### Crystals of three elements, calculated band gaps

For 6 crystals of three elements we have calculated the band gaps with r2SCAN, and the runs were done in VASP. The results are tabulated below. The geometries used here come from an earlier relaxation with r2SCAN+D3(BJ). Mean atomic masses are worked out from the formulae alone and are not part of the computed results.

\begin{tabular}{lrrr}
\hline
crystal & structure & band gap (eV) & mean atomic mass (u) \\
\hline
Nb2CS2 & R-3m & 0.000 & 52.39 \\
AlB3P4 & Pmm2 & 0.161 & 22.91 \\
Hf2TiSe6 & P-3m1 & 0.228 & 97.63 \\
ReMo3S8 & P-6m2 & 0.000 & 60.88 \\
Pt2TeSe3 & P-3m1 & 0.000 & 125.78 \\
TiBr2Cl2 & C2 & 1.997 & 55.71 \\
\hline
\end{tabular}

In this table there is no clear relation between band gap and mean atomic mass.